Calculations with HSE12s in the unnamed code were carried out for 10 point defects in crystals that contain titanium, and the resulting change in volume per atom and distance to the site's neighbours are collected in the table.

| crystal | crystal structure | defect | change in volume (%) | mean distance to neighbours (Å) |
|---|---|---|---|---|
| LaTiO3 | Pnma | 4.17% F | 1.16 | 2.160 |
| Ti2InN | P6_3/mmc | Ga-doped, cell of 32 atoms | -1.16 | 2.968 |
| Ba3TiTa2O9 | P-3m1 | S-doped, cell of 45 atoms | 2.65 | 2.320 |
| Ti4AlRu5 | P4/mmm | 5% Hf | 0.75 | 2.842 |
| TiAg | P4/nmm | Ta-doped, cell of 32 atoms | 0.10 | 2.890 |
| Ti2GaC | P6_3/mmc | Si-doped, cell of 32 atoms | -0.88 | 2.911 |
| TiN | rock salt | Ba-doped, cell of 54 atoms | 4.21 | 2.390 |
| TiS | WC type | V-doped, cell of 36 atoms | -0.61 | 2.426 |
| TiIr3 | Cu3Au type | Ta-doped, cell of 32 atoms | 0.51 | 2.719 |
| Ti4Co7Ge6 | Im-3m | 8.33% Sb | 1.99 | 2.485 |

A larger change in volume per atom mostly goes together with a smaller distance to the site's neighbours in this table. Exceptions exist, such as Ti4AlRu5 with 5% Hf compared with V-doped TiS. The change in volume per atom of Ti4AlRu5 with 5% Hf (0.75 %) is larger than that of V-doped TiS (-0.61 %), but its distance to the site's neighbours (2.842 Å) is larger than 2.426 Å.